The density, mean nearest-neighbour distance and formation energy of crystals that contain zirconium

For 11 crystals that contain zirconium, the density, mean nearest-neighbour distance and formation energy were calculated with LDA using VASP 6.6.1, and the results are collected in the following table. The mean atomic mass listed in the table is obtained from the formula, not from the calculations.

| crystal | density (g/cm³) | mean nearest-neighbour distance (Å) | formation energy (eV/atom) | mean atomic mass (u) |
|---|---|---|---|---|
| ZrTaNb2W2 (Pmma) | 12.782 | 2.80 | 0.02 | 137.61 |
| ZrPtSiGe (Pmm2) | 9.774 | 2.56 | -0.69 | 96.75 |
| Zr2HfSe6 (Immm) | 6.998 | 2.73 | -1.04 | 92.75 |
| ZrRu2MoN2 (P4mm) | 9.395 | 2.05 | -0.03 | 69.55 |
| Zr2HfTiSi4 (Pmm2) | 6.572 | 2.65 | -0.60 | 65.14 |
| BaNaZrBiO6 (F-43m) | 6.567 | 2.23 | -2.55 | 55.65 |
| Zr2Nb4C3N3 (P3m1) | 7.853 | 2.21 | -1.14 | 52.68 |
| Sr2ZrSnS2O4 (I4/m) | 5.228 | 2.30 | -2.50 | 51.33 |
| BaSrZr2O6 (Pmm2) | 5.916 | 2.20 | -3.68 | 50.34 |
| ZrNbO4 (P-4m2) | 6.596 | 2.06 | -3.33 | 41.35 |
| ZrTiMn2O6 (R3) | 5.309 | 1.97 | -2.70 | 34.50 |

The mean nearest-neighbour distance ranges from 1.97 Å for ZrTiMn2O6 to 2.80 Å for ZrTaNb2W2. On the whole, the mean atomic mass follows the mean nearest-neighbour distance, with crystals of larger mean nearest-neighbour distance mostly showing a higher mean atomic mass. A counterexample is provided by Sr2ZrSnS2O4, whose mean nearest-neighbour distance of 2.30 Å is larger than the 2.05 Å of ZrRu2MoN2, while its mean atomic mass of 51.33 u is lower than that of ZrRu2MoN2, which is 69.55 u. These calculations do not settle whether every crystal listed can be made, and some of them have so far existed only on paper.